Crystals that contain titanium and their net spin moments per atom

optB86b-vdW calculations performed in VASP provide the net spin moments per atom of the 10 crystals that contain titanium collected here. All values refer to crystal structures that had been relaxed with PBEsol in an earlier step. The mean atomic mass is included for reference. It is derived from the formula rather than from the calculations.

```
crystal        structure  net moment per atom (μB)  mean atomic mass (u)
TiAlO3               R3c                     0.201                 24.57
TiVO4             Pmc2_1                     0.163                 27.13
Ca2Ti2MnO8          C2/m                     0.231                 27.60
Ti3CrN4             C2/m                     0.129                 31.45
Ti4NbCrN6          P-3m1                     0.172                 35.03
ZrTi3CrN5             Cm                     0.150                 35.69
TiCo2           P6_3/mmc                     0.125                 55.24
Ti2TaAl3Co6         Pmm2                     0.025                 59.27
Ti2CoCu2Pt2Ru       Pmmm                     0.000                 96.62
TiTlNi             P-62m                     0.140                103.65
```

The net spin moment per atom ranges from 0.000 μB for Ti2CoCu2Pt2Ru to 0.231 μB for Ca2Ti2MnO8. A higher mean atomic mass is, for most entries, accompanied by a smaller net spin moment per atom. This does not apply to every pair. ZrTi3CrN5 has a higher mean atomic mass than Ti3CrN4 (35.69 u and 31.45 u) and nevertheless a larger net spin moment per atom (0.150 μB and 0.129 μB). Separating the 3 crystals that contain cobalt from the others gives mean net spin moments per atom of 0.050 μB and 0.169 μB, respectively.